### Table of band gap and formation energy for crystals of space group Cc

The table lists band gap and formation energy for 9 crystals of space group Cc, calculated with PBE in Quantum ESPRESSO. The mean atomic mass is not a calculated result. It follows from the chemical formula.

| crystal | band gap (eV) | formation energy (eV/atom) | mean atomic mass (u) |
|---|---|---|---|
| NbAlBi | 0.000 | 0.06 | 109.6 |
| NbSnBi | 0.000 | −0.05 | 140.2 |
| GaIn2N3 | 0.213 | −0.06 | 56.9 |
| GaIn2Sb3 | 0.000 | −0.12 | 110.8 |
| GaIn2As3 | 0.000 | −0.27 | 87.4 |
| GaIn2P3 | 0.779 | −0.28 | 65.4 |
| Zn3BeTe4 | 1.613 | −0.42 | 89.4 |
| Cs3La3Si2I4 | 0.627 | −0.93 | 114.9 |
| ZrSi2N4 | 1.793 | −1.07 | 29.1 |

Where the formation energy is higher, the band gap is mostly smaller. An exception is GaIn2N3: its formation energy is higher than that of GaIn2As3 (−0.06 eV/atom against −0.27 eV/atom), but its band gap is larger (0.213 eV against 0.000 eV). Down the group, the formation energy neither rises nor falls throughout: GaIn2N3 −0.06 eV/atom, GaIn2P3 −0.28 eV/atom, GaIn2As3 −0.27 eV/atom, GaIn2Sb3 −0.12 eV/atom. Across the table, the formation energy ranges from −1.07 eV/atom for ZrSi2N4 to 0.06 eV/atom for NbAlBi.